We calculated the formation energy, density and mean nearest-neighbour distance for 13 crystals that contain germanium, using PBEsol in VASP, and collected the results in the table that follows. The mean atomic mass isn't a result of the calculations. It follows directly from the formula.

```
crystal,structure,formation energy (eV/atom),mean atomic mass (u),density (g/cm³),mean nearest-neighbour distance (Å)
Cs2GeSnBr6,P4/m,-1.299,93.7,4.37,2.9767
TaRuGe2,Heusler,0.004,106.8,11.82,2.6914
HfW3Si6Ge2,Cm,-0.346,87.0,10.10,2.6231
ZrHfSiGe,Pm,-0.881,92.6,8.78,2.6209
Si3Ge4Sn8Pb,P3m1,0.173,95.7,5.51,2.5866
Ge3Sn,R3m,0.047,84.1,5.43,2.5069
Si2Ge3Sn3,Fmm2,0.078,78.8,5.00,2.5033
Si5Ge3,P3m1,0.021,44.8,3.56,2.3787
Si5Ge,P2/m,0.008,35.5,2.88,2.3586
Co2SiGe,P2_1,-0.497,54.6,8.08,2.3208
CuGeAsS,R3m,-0.215,60.8,5.11,2.2821
ZnCr4GeC2,P-6m2,-0.121,46.3,7.13,2.1069
Hf2NbGeO8,Pmm2,-2.807,54.2,8.47,1.9945
```

The mean nearest-neighbour distance and the mean atomic mass go the same way on the whole, in that the larger the one, the higher the other, as a rule rather than without fail. An exception is Si5Ge3: its mean nearest-neighbour distance is larger than that of CuGeAsS (2.3787 Å against 2.2821 Å), yet its mean atomic mass is lower (44.8 u against 60.8 u). Cs2GeSnBr6 comes out with the largest mean nearest-neighbour distance in the table, 2.9767 Å, while Hf2NbGeO8 has the smallest, 1.9945 Å.